This table covers 8 crystals of space group P3m1 that contain selenium and gives maximum zone-centre phonon frequency without LO shift and lattice parameter a for each. The values come from CHGNet 0.3.0+D3(BJ) calculations run in the chgnet package.

```
crystal    max. phonon at Γ, no LO shift (cm⁻¹)   a (Å)
Al4Te2SeS                                419.53  3.7171
MgZnSeS                                  306.86  3.9905
ZnCdSe2                                  190.97  4.0654
ZnHgSeS                                  269.42  4.0392
Cd2SeS                                   257.51  4.2040
Zn2SeS                                   281.10  3.8900
ZnCdSeS                                  261.70  4.0511
Mg2SeS                                   317.40  4.0575
```

The lattice parameter a of Cd2SeS is the largest here, at 4.2040 Å. That of Al4Te2SeS is the smallest, at 3.7171 Å. Where the maximum zone-centre phonon frequency without LO shift is higher, the lattice parameter a is mostly smaller. Exceptions exist. Take Mg2SeS: its maximum zone-centre phonon frequency without LO shift, 317.40 cm⁻¹, is higher than that of ZnHgSeS, 269.42 cm⁻¹. Yet its lattice parameter a, 4.0575 Å, is larger than that of ZnHgSeS, 4.0392 Å. Split the table. The 3 crystals that contain cadmium average 4.1068 Å in lattice parameter a, the remaining ones 3.9389 Å.